Minimum direct gap, surface energy, electron affinity and ionisation energy for a set of films with (11-20) faces

Here you will find 15 films with (11-20) faces, each with its minimum direct gap, surface energy, electron affinity and ionisation energy. None of these values are measured. They come from PBEsol calculations run in Quantum ESPRESSO 7.5.

```
crystal          crystal structure    film  minimum direct gap (eV)  surface energy (J/m²)  electron affinity (eV)  ionisation energy (eV)
InSb(11-20)               wurtzite   6.9 Å                    1.042                   0.41                   4.277                   4.935
In3As2N(11-20)                P3m1   6.0 Å                    0.620                   0.47                   4.535                   4.905
CsKBr2(11-20)                P-3m1   7.1 Å                    3.905                   0.19                   1.552                   5.439
La3YO6(11-20)                 P3m1   5.8 Å                    2.620                   1.18                   1.302                   3.808
AlN(11-20)                P6_3/mmc  13.2 Å                    2.083                   2.12                   2.578                   4.661
MgO(11-20)                wurtzite   9.9 Å                    3.150                   1.44                   2.568                   5.717
CdSiP2(11-20)                  R3m   3.9 Å                    1.381                   0.34                   4.349                   5.691
TaAgO3(11-20)                 R-3c   5.5 Å                    2.467                   0.77                   3.439                   5.641
GaAlN2(11-20)                 R-3m   8.8 Å                    0.462                   2.58                   4.268                   4.729
AlInO3(11-20)                  R3m   4.9 Å                    1.316                   1.48                   4.908                   6.133
SrAl2Si2(11-20)              P-3m1   8.4 Å                    0.772                   0.88                   3.290                   3.672
Hf2SN2(11-20)             P6_3/mmc   7.1 Å                    1.817                   1.66                   4.345                   6.162
K4ZnAs2(11-20)                R-3m  11.4 Å                    0.553                   0.30                   2.302                   2.837
In5SbP4(11-20)                 R3m   8.5 Å                    1.083                   0.55                   3.951                   5.034
Al5As4P(11-20)                 R3m   8.0 Å                    1.372                   0.82                   4.372                   5.453
```

The highest surface energy here is that of GaAlN2(11-20), 2.58 J/m², and the lowest is that of CsKBr2(11-20), 0.19 J/m². Within this set, there is no clear link between ionisation energy and surface energy.